## Crystals with the wurtzite structure: band gap, electronic permittivity, entropy at 298 K and lattice parameter c

The following table contains calculated band gap, electronic permittivity, entropy at 298 K and lattice parameter c for 7 crystals with the wurtzite structure. The calculations used PBEsol as implemented in VASP 6.6.1.

```
crystal  band gap (eV)  electronic relative permittivity  entropy at 298 K (J/(K·mol of atoms))  c (Å)
BN                 4.9                              4.64                                   3.38   4.21
BeO                7.5                              3.12                                   7.10   4.38
MgO                3.4                              3.01                                  15.12   5.02
GaN                1.9                              5.83                                  16.48   5.18
BP                 0.8                              9.29                                  10.04   5.28
BAs                1.0                              9.72                                  15.88   5.57
MgSe               2.5                              4.73                                  33.42   6.78
```

The entropy at 298 K is highest for MgSe, at 33.42 J/(K·mol of atoms), and lowest for BN, at 3.38 J/(K·mol of atoms). The table shows a tendency for the lattice parameter c to rise with the entropy at 298 K.

Although MgO has a higher entropy at 298 K than BP (15.12 J/(K·mol of atoms) and 10.04 J/(K·mol of atoms)), its lattice parameter c of 5.02 Å is smaller than the 5.28 Å of BP. Averaged over the 3 crystals that contain boron, the entropy at 298 K is 9.77 J/(K·mol of atoms). Over the other crystals it is 18.03 J/(K·mol of atoms).